The table lists the density of states near the Fermi level and defect formation energy of 11 point defects in crystals that contain aluminium, calculated with PBE in ABINIT 10.8.3.

| crystal | crystal structure | defect | DOS within 0.4 eV of the Fermi level (states/eV per atom) | defect formation energy (eV) |
|---|---|---|---|---|
| ZrHfAl4C5 | R3m | Al vacancy (site 2 of 4), cell of 32 atoms | 0.271 | 6.057 |
| AlMo3 | Pm-3n | Mo vacancy, cell of 31 atoms | 0.579 | 3.101 |
| AlCoMo2 | F-43m | Mo vacancy (next to 4 Co and 4 Mo), cell of 31 atoms | 1.000 | 1.963 |
| Al10WMo | P312 | Al vacancy (site 5 of 5), cell of 35 atoms | 0.281 | 1.908 |
| ZrAl2 | P6_3/mmc | C interstitial, cell of 37 atoms | 0.386 | 1.792 |
| Al5W | P6_322 | Al-on-W antisite, cell of 36 atoms | 0.292 | 1.156 |
| BaAl4 | Immm | Al vacancy (4-fold site), −3% biaxial strain in the (100) plane, cell of 24 atoms | 0.333 | 0.722 |
| Al3Pt2 | P-3m1 | H interstitial, cell of 31 atoms | 0.187 | 0.707 |
| Al2Ir | P4/mmm | Ir-on-Al antisite, cell of 24 atoms | 0.334 | −0.069 |
| Zr4Al3 | P6/mmm | Al-on-Zr antisite (8-fold site), cell of 28 atoms | 0.613 | −0.071 |
| Al2Ga2AsN3 | P3m1 | Ga vacancy (next to 1 N), cell of 31 atoms | 0.100 | −2.207 |

No clear relation between defect formation energy and density of states near the Fermi level showed up in this table. Averaged over the 3 crystals that contain molybdenum, the density of states near the Fermi level was 0.620 states/eV per atom, compared with 0.315 states/eV per atom for the others. We considered neutral defects only, and their energies refer to the pure elements as the source and sink of atoms.